Table of ionisation energy, minimum direct gap and surface energy for films that contain silver

For 17 films that contain silver we computed the ionisation energy, minimum direct gap and surface energy with PBE in Quantum ESPRESSO 7.5, and the results are collected in the table.

\begin{tabular}{lrrrrr}
\hline
crystal & crystal structure & film & ionisation energy (eV) & minimum direct gap (eV) & surface energy (J/m²) \\
\hline
Ag2O(111) & Pn-3m & 8.3 Å & 5.15 & 0.521 & 0.5 \\
YAgF4(11-20) & R-3m & 6.0 Å & 6.78 & 2.573 & 0.3 \\
AgGaS2(110) & I-42d & 4.1 Å & 6.33 & 2.633 & 0.3 \\
Li2AgBr3(010) & C2/m & 6.0 Å & 6.06 & 2.860 & 0.2 \\
Ag2CO3(001) & P2\_1/m & 5.0 Å & 5.79 & 1.828 & 0.3 \\
Cu3Ag2BrCl4(11-20) & R3m & 5.9 Å & 5.52 & 1.431 & -0.1 \\
CuAgBr2(11-20) & P3m1 & 6.3 Å & 5.55 & 1.631 & 0.0 \\
Sr2AgAuBi2(11-20) & P-6m2 & 9.8 Å & 3.82 & 0.253 & 0.6 \\
Na2Ag2TeO(100) & Cmm2 & 12.2 Å & 4.32 & 1.208 & 0.2 \\
AgSnSe2(11-20) & R-3m & 8.1 Å & 5.04 & 0.639 & 0.3 \\
SrAgSeF(100) & P4/nmm & 8.4 Å & 3.72 & 0.778 & 0.6 \\
CuAgS(010) & Cmcm & 13.7 Å & 4.77 & 0.711 & 0.3 \\
Na3Ag2F5(010) & Immm & 4.9 Å & 5.21 & 1.755 & 0.2 \\
AgCl(001) & rock salt & 5.6 Å & 5.83 & 2.297 & 0.1 \\
LiAg3Cl4(100) & C2/m & 6.4 Å & 5.90 & 2.058 & 0.2 \\
La2AgIrSb2(11-20) & R3m & 9.5 Å & 3.55 & 0.334 & 0.7 \\
Ag2Te(010) & P2\_1/c & 6.8 Å & 4.82 & 0.794 & 0.2 \\
\hline
\end{tabular}

Among these crystals, Sr2AgAuBi2(11-20) has the smallest minimum direct gap, 0.253 eV, while Li2AgBr3(010) has the largest minimum direct gap, 2.860 eV. There is a tendency in the table: a higher ionisation energy mostly comes with a larger minimum direct gap.

Compare Ag2O(111) with Na2Ag2TeO(100). Although Ag2O(111) has a higher ionisation energy (5.15 eV versus 4.32 eV), its minimum direct gap is smaller (0.521 eV versus 1.208 eV). With nearly equal ionisation energy (5.15 eV and 5.21 eV), Ag2O(111) and Na3Ag2F5(010) still end up with quite different values of the minimum direct gap, 0.521 eV and 1.755 eV.